# Table of densities of states near the Fermi level for crystals of space group P2/m

Here we look at 8 crystals of space group P2/m. Their densities of states near the Fermi level were calculated in FLEUR MaX-R8.1 with PBE, and the table below shows the results. The structures entering these calculations come from an earlier relaxation with PBEsol. Unlike the other columns, the mean atomic mass was not calculated but simply follows from the formula of each crystal.

```
crystal    mean atomic mass (u)  DOS within 0.2 eV of the Fermi level (states/eV per atom)
CrFeB8                     19.4                                                      0.182
MnFeB8                     19.7                                                      0.185
ZrNb2MoN4                  53.6                                                      0.289
HfTiNb2N4                  58.5                                                      0.395
TiTa2VC4                   63.6                                                      0.398
TiTa2VSi4                  71.6                                                      0.675
TiTa2VGe4                  93.9                                                      0.694
Co2CuAg3                   84.2                                                      0.881
```

The density of states near the Fermi level ranges from 0.182 states/eV per atom for CrFeB8 up to 0.881 states/eV per atom for Co2CuAg3. Crystals with a higher density of states near the Fermi level tend to have a higher mean atomic mass as well. Not every pair follows the trend. Compare Co2CuAg3 and TiTa2VGe4: the density of states near the Fermi level is 0.881 states/eV per atom for Co2CuAg3 and 0.694 states/eV per atom for TiTa2VGe4, while the mean atomic mass is 84.2 u and 93.9 u, so here the mean atomic mass is lower for the crystal whose density of states near the Fermi level is higher. In TiTa2VC4 0.398 states/eV per atom, TiTa2VSi4 0.675 states/eV per atom, TiTa2VGe4 0.694 states/eV per atom, where only one element changes down a group of the periodic table, each step brings a higher density of states near the Fermi level.